For 14 crystals that contain indium, the elastic constant C11, elastic constant C33, elastic constant C44 and static permittivity given below were calculated at the PBEsol level using the unnamed code.

```
crystal             C11 (GPa)  C33 (GPa)  C44 (GPa)  static relative permittivity
Sc3InN4 (R-3m)            411     398.75      113.3                         47.30
Sc2GaIn2N5 (R3m)          373     380.29       90.5                         48.18
Y2InN3 (P-3m1)            328     311.67       81.2                         43.23
Sc2AlInO6 (R3)            327     266.40       80.6                         16.21
Sc2GaInO6 (R3)            310     254.34       73.3                         17.57
In2CdSiO6 (R-3)           310     248.10       54.0                         15.37
ScInO3 (R3c)              295     230.01       71.2                         16.82
GaInO3 (P6_3/mmc)         279     279.06       92.6                         12.77
ScGaIn2O6 (P-6m2)         268     264.36       75.6                         14.85
ScAl2InN4 (P3m1)          265     260.15       49.0                         11.32
AlGa2In2P5 (I-4m2)        141     115.09       53.0                         12.84
Na2GaInS4 (I-4)            67      26.84       18.5                          8.26
LiMg2InS4 (I-42m)          59      62.12       26.4                          7.29
RbInS2 (I4/mcm)            45      91.95       10.3                          8.52
```

Among the crystals listed, Sc2GaIn2N5 has the highest static permittivity (48.18) and LiMg2InS4 the lowest (7.29). A higher static permittivity is, for the most part, accompanied by a higher elastic constant C11.

Sc2GaInO6 and Sc2AlInO6 run against this tendency. The static permittivity of Sc2GaInO6 is higher (17.57 against 16.21), yet its elastic constant C11 is lower (310 GPa against 327 GPa). For the 4 crystals that contain nitrogen, the static permittivity averages 37.51. The remaining crystals average 13.05.